Below are the Poisson's ratio and degree of spin polarisation near the Fermi level of 15 crystals that contain iron. The values are results of r2SCAN calculations carried out with the unnamed code.

| crystal | Poisson's ratio | degree of spin polarisation (%) |
|---|---|---|
| Sc2Zn4FeGe2 (I4/mmm) | 0.266 | 8.42 |
| Fe3As (Cu3Au type) | 0.313 | 19.22 |
| FeRu2Sn (Heusler) | 0.299 | 19.44 |
| Fe3As (P6_3/mmc) | 0.349 | 30.34 |
| MnFePd6 (Fm-3m) | 0.333 | 42.89 |
| Fe6Ge2C (P-62m) | 0.323 | 44.16 |
| InFeCo2 (Heusler) | 0.302 | 49.22 |
| Sr2FeBiO6 (Fm-3m) | 0.276 | 51.93 |
| ZnFeCo2 (Heusler) | 0.325 | 63.06 |
| Fe6Ge2B (P-62m) | 0.296 | 69.22 |
| FeCo2Pb (Heusler) | 0.338 | 80.75 |
| FeCu3Se2S2 (Cmm2) | 0.277 | 86.90 |
| Ba2Fe2Se2Cl2O (I4/mmm) | 0.340 | 97.18 |
| Ba2Fe2H2Se2O (I4/mmm) | 0.264 | 99.91 |
| Ba2Fe2Se2OF2 (I4/mmm) | 0.284 | 99.98 |

A clear trend of the degree of spin polarisation near the Fermi level with the Poisson's ratio is not found for these crystals. The highest Poisson's ratio in the table is that of Fe3As (P6_3/mmc), 0.349, and the lowest is that of Ba2Fe2H2Se2O, 0.264.